Table of band gaps, calculated with PBE in VASP, covering 6 crystals of space group Cmcm that contain sulfur. Geometries: taken from a prior relaxation with PBEsol. The mean atomic mass needs no calculation beyond the formula.

| crystal | band gap (eV) | mean atomic mass (u) |
|---|---|---|
| CuAgS | 0.21 | 67.8 |
| SrScCuS3 | 0.88 | 48.7 |
| NaY2CuS4 | 0.91 | 49.1 |
| KY2CuS4 | 0.93 | 51.1 |
| SrLuCuS3 | 1.28 | 70.4 |
| SrCuBiS3 | 1.64 | 76.1 |

Range of band gap: from 0.21 eV for CuAgS up to 1.64 eV for SrCuBiS3. The mean atomic mass broadly follows the band gap: a larger band gap usually comes with a higher mean atomic mass. Compare NaY2CuS4 with CuAgS: NaY2CuS4 has the larger band gap (0.91 eV against 0.21 eV) but the lower mean atomic mass (49.1 u against 67.8 u). Averaged over the 3 crystals that contain strontium, the band gap is 1.27 eV. The remaining crystals average 0.68 eV.